## Table of maximum atomic spin moments for crystals that contain chlorine

For 8 crystals that contain chlorine, the maximum atomic spin moments were calculated with HSE06 using VASP 6.6.1, and the results are given in the following table. The crystal structures had been relaxed with rev-vdW-DF2 before these calculations were made. No calculation was needed for the mean atomic mass, which was derived from the formula of each crystal.

```
crystal    structure  mean atomic mass (u)  max. spin moment of an atom (μB)
ZrTiCl6        P-31m                  44.0                              0.01
VClO            P2/c                  34.1                              1.79
VClO            Pmmn                  34.1                              1.88
CrClO           P2/c                  34.5                              2.89
CrClO           Pmmn                  34.5                              2.91
MnNiI2Cl2         Cm                  73.1                              4.54
MnCdCl4         C2/m                  51.5                              4.58
MnCdCl4         P2/m                  51.5                              4.58
```

On the whole, where the maximum atomic spin moment was larger, the mean atomic mass was higher too. Compared with ZrTiCl6, VClO (Pmmn) had a larger maximum atomic spin moment, 1.88 μB against 0.01 μB, and yet a lower mean atomic mass, 34.1 u against 44.0 u, contrary to the tendency. The crystals MnNiI2Cl2 and MnCdCl4 (C2/m) had nearly the same maximum atomic spin moment (4.54 μB and 4.58 μB) but clearly different values of mean atomic mass (73.1 u and 51.5 u).